Computed work function, mean nearest-neighbour distance and density of states near the Fermi level for films that contain tin

Below are 8 films that contain tin with their work function, mean nearest-neighbour distance and density of states near the Fermi level. All values were calculated with LDA using CP2K 2026.2.

| crystal | crystal structure | film | work function (eV) | mean nearest-neighbour distance (Å) | DOS within 0.2 eV of the Fermi level (states/eV per atom) |
|---|---|---|---|---|---|
| CuAg2Sn(100) | Pmn2_1 | 9.2 Å | 4.83 | 2.7455 | 0.26 |
| Ag3Sn(100) | Pmmn | 9.6 Å | 4.85 | 2.8835 | 0.26 |
| Co2Sn3Bi(101) | – | 8 Å, Bi at the surface | 4.38 | 2.5816 | 0.83 |
| InNi3CuSn(001) | – | 13 Å, In at the surface | 4.42 | 2.4620 | 0.65 |
| ScCo2Sn3(101) | – | 8 Å, Sc at the surface | 4.05 | 2.5260 | 0.77 |
| Co2SiSn3(101) | – | 8 Å, Si at the surface | 4.77 | 2.4273 | 0.72 |
| Si2Ge2SnC(100) | Imm2 | 5.6 Å | 4.92 | 2.0684 | 0.30 |
| CoSn2(101) | – | 8 Å, Sn at the surface | 4.61 | 2.5624 | 0.70 |

Among these, Si2Ge2SnC(100) has the largest work function (4.92 eV) and ScCo2Sn3(101) has the smallest work function (4.05 eV). Crystals with a higher density of states near the Fermi level tend to have a smaller work function. Not every pair fits. The density of states near the Fermi level of Co2SiSn3(101) is higher than that of InNi3CuSn(001) (0.72 states/eV per atom against 0.65 states/eV per atom), and still the work function of Co2SiSn3(101) is larger (4.77 eV against 4.42 eV).